Let us work through a set of 8 crystals of space group Cm that contain nitrogen. Their minimum direct gap and effective electron mass were calculated with VASP 6.6.1 at the r2SCAN level and are listed below. The atomic positions and cell shapes were taken from a relaxation with PBEsol. Note the difference in kind here: the mean atomic mass comes from the formula alone, not from the calculations.

| crystal | mean atomic mass (u) | minimum direct gap (eV) | electron mass (mₑ) |
|---|---|---|---|
| LuY3Si6N8O6 | 34.1 | 3.909 | 0.64 |
| Sc2AlN3 | 26.5 | 2.706 | 0.59 |
| AlGa3B2N6 | 28.5 | 3.324 | 0.37 |
| YAl2InN4 | 39.2 | 2.418 | 0.24 |
| ScGa2N3 | 37.7 | 2.627 | 0.23 |
| YInN2 | 57.9 | 1.831 | 0.20 |
| InAlN2 | 42.5 | 2.360 | 0.19 |
| AlGaIn3N5 | 51.1 | 1.182 | 0.11 |

Reading down the minimum direct gap column, LuY3Si6N8O6 has the largest value at 3.909 eV, and AlGaIn3N5 has the smallest at 1.182 eV. As a rule, minimum direct gap and effective electron mass move together in this table. A larger minimum direct gap tends to come with a larger effective electron mass, though not in every case. A departure from this is found for AlGa3B2N6 and Sc2AlN3. Although the minimum direct gap of AlGa3B2N6 is larger (3.324 eV versus 2.706 eV), its effective electron mass is smaller (0.37 mₑ versus 0.59 mₑ). Splitting the table helps here. The 4 crystals that contain indium average 1.948 eV in minimum direct gap, while the rest average 3.141 eV.